## Table: distance to the site's neighbours and change in volume per atom for point defects in crystals that contain sulfur

Here I collect 10 point defects in crystals that contain sulfur together with their distance to the site's neighbours and change in volume per atom. All values come from my own rev-vdW-DF2 calculations in VASP 6.6.1.

| crystal | crystal structure | defect | mean distance to neighbours (Å) | change in volume (%) |
|---|---|---|---|---|
| ZrSnSe2S2 | P3m1 | 25% Cl | 2.6802 | −0.36 |
| Ge2SeS | Pmn2_1 | 25% Cl | 2.8241 | 0.29 |
| FeS | P4/nmm | 12.5% Sb | 2.5149 | 6.19 |
| Zr2Se3S | P3m1 | P-doped, cell of 24 atoms | 2.5679 | −1.74 |
| NbWTeS3 | P3m1 | Bi-doped, +0.8% biaxial strain in the (0001) plane, cell of 24 atoms | 2.9608 | 0.19 |
| TaWS4 | P-6m2 | 6.25% Sb | 2.7977 | 1.88 |
| TiSeS | P-3m1 | Br-doped, cell of 24 atoms | 2.6610 | 2.74 |
| NbS2 | R3m | 14.3% Sb | 2.6600 | 3.41 |
| Mo4Te7S | P3m1 | Sn-doped, cell of 36 atoms | 2.8682 | 2.88 |
| Ge8TeSe5S2 | Pm | 10% P | 2.4481 | −1.96 |

A plot of change in volume per atom against distance to the site's neighbours for these crystals would show no clear trend. Of the crystals in the table, 5 contain selenium. Their mean change in volume per atom is −0.21 %, against 2.91 % for the remaining ones.

A near match in distance to the site's neighbours, 2.6802 Å for ZrSnSe2S2 with 25% Cl and 2.6600 Å for NbS2 with 14.3% Sb, does not carry over to the change in volume per atom, which is −0.36 % and 3.41 %. I find the largest change in volume per atom for FeS with 12.5% Sb, at 6.19 %, and the smallest for Ge8TeSe5S2 with 10% P, at −1.96 %.